Listed below are 16 crystals of space group Pm together with their volume per atom, density and formation energy, as calculated in VASP at the r2SCAN level. The column of mean atomic masses needs no calculation, since it comes straight from the formula.

| crystal | volume per atom (Å³) | mean atomic mass (u) | density (g/cm³) | formation energy (eV/atom) |
|---|---|---|---|---|
| MgHg3Se4 | 28.783 | 117.74 | 6.79 | -0.534 |
| Cd8Te5Se3 | 32.792 | 110.89 | 5.62 | -0.618 |
| NiIr3Si3Ge | 14.141 | 99.03 | 11.63 | -0.594 |
| In6SbAs5 | 29.601 | 98.77 | 5.54 | -0.355 |
| Y4AlGaSb6 | 30.292 | 98.57 | 5.40 | -0.699 |
| Zn3CdTe2Se2 | 26.947 | 90.21 | 5.56 | -0.664 |
| Cd4TeSeS2 | 28.505 | 90.04 | 5.25 | -0.695 |
| Co3PtSi2Sn2 | 15.035 | 83.18 | 9.19 | -0.114 |
| Ni2Pt2Si3Ge | 13.799 | 83.05 | 9.99 | -0.532 |
| HfTiN | 13.810 | 80.12 | 9.63 | -1.424 |
| K6Au2Si5Ge3 | 29.663 | 61.68 | 3.45 | -0.243 |
| ZrTiPd2Si4 | 15.733 | 58.03 | 6.13 | -0.527 |
| Al3InSbAsP2 | 24.446 | 56.80 | 3.86 | -0.462 |
| Ti3MoSi4 | 14.518 | 43.99 | 5.03 | -0.656 |
| ZrSi3Ge2C2 | 16.395 | 43.10 | 4.36 | 0.063 |
| ScAl3B4N8 | 8.730 | 17.57 | 3.34 | -1.147 |

Across the table, the volume per atom does not follow the formation energy in any clear way.